Computed volume per atom and density of states near the Fermi level for a set of crystals of space group P4/mmm

Each row gives the calculated volume per atom and density of states near the Fermi level for one of 8 crystals of space group P4/mmm. The calculations used PBEsol, run in Quantum ESPRESSO.

| crystal | volume per atom (Å³) | DOS within 0.2 eV of the Fermi level (states/eV per atom) |
|---|---|---|
| TlCu4S3 | 16.605 | 0.467 |
| LiCdPt6 | 14.849 | 0.714 |
| CoSi2 | 12.293 | 0.586 |
| ZnGeTe2 | 24.036 | 0.248 |
| LiCoO2 | 7.808 | 0.722 |
| CdPbS2 | 22.728 | 0.142 |
| GaCo6PdN2 | 10.231 | 1.082 |
| SrCaW2O6 | 12.331 | 0.308 |

The density of states near the Fermi level and the volume per atom broadly move in opposite directions across the table. The trend does not hold for TlCu4S3 against SrCaW2O6. Although TlCu4S3 has a higher density of states near the Fermi level, 0.467 states/eV per atom compared with 0.308 states/eV per atom, its volume per atom of 16.605 Å³ is larger than the 12.331 Å³ of SrCaW2O6.

The density of states near the Fermi level hardly separates LiCdPt6 (0.714 states/eV per atom) from LiCoO2 (0.722 states/eV per atom). Their volumes per atom, 14.849 Å³ and 7.808 Å³, differ distinctly. At the two ends of the range in volume per atom stand ZnGeTe2, with 24.036 Å³, and LiCoO2, with 7.808 Å³. Dividing the table by whether the crystals contain cobalt gives 3 crystals with a mean volume per atom of 10.111 Å³ and a remainder with a mean of 18.110 Å³.